The maximum atomic spin moment, formation energy and volume per atom of selected crystals that contain potassium, as calculated

Each row of the table corresponds to one of 8 crystals that contain potassium and gives its maximum atomic spin moment, formation energy and volume per atom. The values were calculated with PBEsol using VASP 6.6.1.

```
crystal       structure  max. spin moment of an atom (μB)  formation energy (eV/atom)  volume per atom (Å³)
K4CuAs2            R-3m                             0.156                      -0.285                34.635
KTiSe2              R3m                             0.704                      -1.197                23.096
KFeS2              C2/c                             2.469                      -0.851                22.805
KNaMn2Fe2As4       Cmm2                             1.823                      -0.267                18.269
Rb2KCrF6          Fm-3m                             2.791                      -2.819                16.972
KEuCu5Pd5          Cmm2                             6.444                      -0.165                16.530
KLaTaFeO6         F-43m                             3.824                      -2.524                12.336
KLiMn3O6             C2                             3.543                      -1.753                11.628
```

Among the crystals listed, the largest maximum atomic spin moment belongs to KEuCu5Pd5 (6.444 μB) and the smallest maximum atomic spin moment to K4CuAs2 (0.156 μB). A larger volume per atom mostly goes together with a smaller maximum atomic spin moment in this set, with some exceptions. An example that runs the other way is KEuCu5Pd5, whose volume per atom of 16.530 Å³ is larger than the 11.628 Å³ of KLiMn3O6, while its maximum atomic spin moment, 6.444 μB, is larger than the 3.543 μB found for KLiMn3O6.